Calculated formation energy and maximum atomic spin moment of crystals of three elements

The table holds calculated formation energy and maximum atomic spin moment of 8 crystals of three elements. Method: PBEsol. Program: Quantum ESPRESSO 7.5. The mean atomic mass comes from the formula, not from the calculations.

| crystal | mean atomic mass (u) | formation energy (eV/atom) | max. spin moment of an atom (μB) |
|---|---|---|---|
| MnAs2O6 (P-31m) | 33.42 | -1.3024 | 4.17 |
| Fe2Co2Pt (R3m) | 84.93 | 0.0637 | 2.75 |
| Fe3CoNi3 (Imm2) | 57.51 | 0.0021 | 2.58 |
| KFe2Sb2 (I4/mmm) | 78.86 | -0.0635 | 2.12 |
| Fe3NiB2 (Fmm2) | 41.31 | -0.3362 | 2.01 |
| HfVS4 (Pc) | 59.61 | -1.0872 | 1.03 |
| CuRh2O4 (spinel) | 47.62 | -0.7162 | 0.23 |
| Ti2NbO6 (C222) | 31.63 | -2.7851 | 0.21 |

Fe2Co2Pt has the highest formation energy in the table, 0.0637 eV/atom. The lowest formation energy belongs to Ti2NbO6, with -2.7851 eV/atom. Crystals with a higher mean atomic mass mostly have a higher formation energy as well. Compare HfVS4 and Fe3NiB2. For HfVS4, the mean atomic mass is 59.61 u, for Fe3NiB2 it is 41.31 u. So the mean atomic mass of HfVS4 is higher. But the formation energy of HfVS4, -1.0872 eV/atom, is lower than that of Fe3NiB2, -0.3362 eV/atom. Split the table by whether the crystals contain iron. The 4 that do have a mean formation energy of -0.0835 eV/atom. The others have a mean of -1.4727 eV/atom.